Calculated Debye temperature, shear modulus and bulk modulus for 9 crystals of three elements are tabulated here. Method: r2SCAN, program: VASP.

| crystal | elastic Debye temperature (K) | shear modulus (GPa) | bulk modulus (GPa) |
|---|---|---|---|
| CaSnPb2 (P4/mmm) | 163.80 | 18.8 | 44.00 |
| Pd3PtS4 (Fmmm) | 236.11 | 24.6 | 118.25 |
| CdPbP2 (I-42d) | 234.99 | 26.4 | 56.21 |
| Th2AsP (P4/mmm) | 225.17 | 37.5 | 105.86 |
| Sr3PbO (Pm-3m) | 278.90 | 38.6 | 46.57 |
| GaInN2 (Pmc2_1) | 481.98 | 78.2 | 164.07 |
| HfNiSn (half-Heusler) | 356.34 | 86.5 | 139.13 |
| GaAlN2 (P-4m2) | 745.55 | 118.7 | 201.34 |
| Ge2SiN4 (spinel) | 943.81 | 213.3 | 275.42 |

The bulk modulus is highest for Ge2SiN4 and lowest for CaSnPb2, at 275.42 GPa and 44.00 GPa. In most cases a higher Debye temperature comes with a higher bulk modulus. Not every pair follows this. For Sr3PbO the Debye temperature is 278.90 K, for Th2AsP it is 225.17 K, yet the bulk modulus of Sr3PbO, at 46.57 GPa, is lower than the 105.86 GPa of Th2AsP. Of the entries, 3 contain nitrogen. Their bulk modulus averages 213.61 GPa, that of the others 85.00 GPa.